## A table of volume per atom, density of states near the Fermi level and formation energy for crystals that contain phosphorus

Using PBE in VASP 6.6.1, we calculated the volume per atom, density of states near the Fermi level and formation energy of 14 crystals that contain phosphorus, and the results are listed below. Mean atomic mass needs no calculation of the crystal. It is fixed by the formula.

```
crystal    structure  volume per atom (Å³)  mean atomic mass (u)  DOS within 0.2 eV of the Fermi level (states/eV per atom)  formation energy (eV/atom)
V2PN            R-3m                 11.16                  36.7                                                      0.700                       -0.83
RuMoP          P-62m                 13.71                  76.0                                                      0.971                       -0.50
CrWP4             Cm                 13.94                  60.0                                                      0.201                       -0.39
VMoP2          P-6m2                 14.27                  52.2                                                      0.792                       -0.48
CrP        rock salt                 14.64                  41.5                                                      0.564                       -0.19
Sc2PN         P4/mmm                 15.33                  33.7                                                      0.079                       -1.32
TaNb2P3       I4/mmm                 16.29                  76.6                                                      0.771                       -0.57
Ni2PI          P-6m2                 17.07                  68.8                                                      0.821                       -0.04
Sc2AlP3         Immm                 18.09                  35.0                                                      0.131                       -1.04
MgIrP2           R3m                 21.00                  69.6                                                      0.495                       -0.19
In2PN            R3m                 21.00                  68.7                                                      0.124                        0.10
Be3InBi2P      P-6m2                 22.21                  84.4                                                      0.361                        0.18
Cd3SbP          Cmme                 27.58                  98.0                                                      0.287                        0.10
Pb4Bi2PN        Amm2                 27.70                 161.5                                                      0.521                        0.28
```

The table spans volume per atom values from 11.16 Å³ for V2PN up to 27.70 Å³ for Pb4Bi2PN. There is a general tendency for the volume per atom to be larger in crystals whose formation energy is higher. Exceptions exist. Take CrWP4: its formation energy, -0.39 eV/atom, is higher than that of Sc2AlP3, -1.04 eV/atom. Yet its volume per atom, 13.94 Å³, is smaller than that of Sc2AlP3, 18.09 Å³.

Volumes from PBE tend to be a little larger than measured ones, which makes the densities slightly low.